The mean nearest-neighbour distance and density of 13 crystals of space group P4/mmm were calculated with SevenNet-0+D3(BJ) in SevenNet and are gathered in the table that follows. The column of mean atomic masses is derived from the formulas and is independent of the calculations.

```
crystal,mean nearest-neighbour distance (Å),mean atomic mass (u),density (g/cm³)
KLaHf2O6,2.21,63.1,7.6
Ba2HfTiO6,2.19,59.7,7.2
TiAl2PbO6,1.97,40.5,6.6
Sc2ZrPbO6,2.14,48.4,6.3
NaTi2BiO6,2.08,42.4,6.0
Ca2ScTaO6,2.11,40.2,5.2
BaCaTi2O6,2.11,36.9,5.0
BaSrF4,2.59,50.2,4.5
Cs2ScAgCl6,2.71,63.1,3.6
CsRbSn2Cl6,2.98,66.8,3.3
Ca6SiGeO2,2.52,37.3,3.0
Ca4SiGe,3.06,43.5,2.4
K2BrCl,3.21,48.4,2.4
```

Averaged over the 8 crystals that contain oxygen, the density is 5.9 g/cm³, against 3.2 g/cm³ for the rest. There is a broad tendency for the mean nearest-neighbour distance to move opposite to the density, so that a higher density mostly comes with a smaller mean nearest-neighbour distance. Among the crystals that break the pattern are KLaHf2O6 and NaTi2BiO6, where a higher density for KLaHf2O6 (7.6 g/cm³ against 6.0 g/cm³) goes with a larger mean nearest-neighbour distance (2.21 Å against 2.08 Å).